I calculated the static permittivity, electronic permittivity and band gap of 7 crystals of space group F-43m with PBEsol in VASP 6.6.1, and the table below lists the results.

| crystal | static relative permittivity | electronic relative permittivity | band gap (eV) |
|---|---|---|---|
| Mg4HfSiO8 | 9.37 | 3.3 | 4.242 |
| BeMoO4 | 4.45 | 2.6 | 4.011 |
| ScAl6GaN8 | 9.47 | 5.2 | 3.286 |
| HfTiO4 | 4.89 | 2.7 | 4.053 |
| SrMgFeH6 | 19.88 | 5.4 | 1.420 |
| HfSi5N8 | 14.71 | 6.2 | 3.159 |
| BaTaSbO6 | 20.23 | 4.7 | 2.561 |

In this set the band gap is smallest for SrMgFeH6 (1.420 eV) and largest for Mg4HfSiO8 (4.242 eV). On the whole, the band gap is smaller where the static permittivity is higher. Compare Mg4HfSiO8 with BeMoO4: the first has the higher static permittivity (9.37 against 4.45) and still the larger band gap (4.242 eV against 4.011 eV). The static permittivity hardly differs between SrMgFeH6 (19.88) and BaTaSbO6 (20.23), while the band gap does, 1.420 eV against 2.561 eV.

With PBEsol, the calculated band gaps usually come out smaller than the measured values.